The volume per atom, minimum direct gap and formation energy given here for 7 crystals that contain carbon come from revTPSS calculations in VASP.

| crystal | structure | volume per atom (Å³) | minimum direct gap (eV) | formation energy (eV/atom) |
|---|---|---|---|---|
| SnC | zinc blende | 16.2 | 0.54 | 0.68 |
| SnC | wurtzite | 16.2 | 0.74 | 0.68 |
| Si3PbC4 | P3m1 | 12.1 | 0.95 | 0.29 |
| CdCN2 | R-3m | 13.5 | 2.44 | 0.11 |
| SiC | R3m | 10.3 | 3.09 | -0.37 |
| SiC | zinc blende | 10.3 | 4.39 | -0.37 |
| MgCN2 | R-3m | 11.0 | 4.74 | -0.67 |

Where the formation energy is higher, the minimum direct gap is mostly smaller. The minimum direct gap ranges from 0.54 eV for SnC (zinc blende) to 4.74 eV for MgCN2.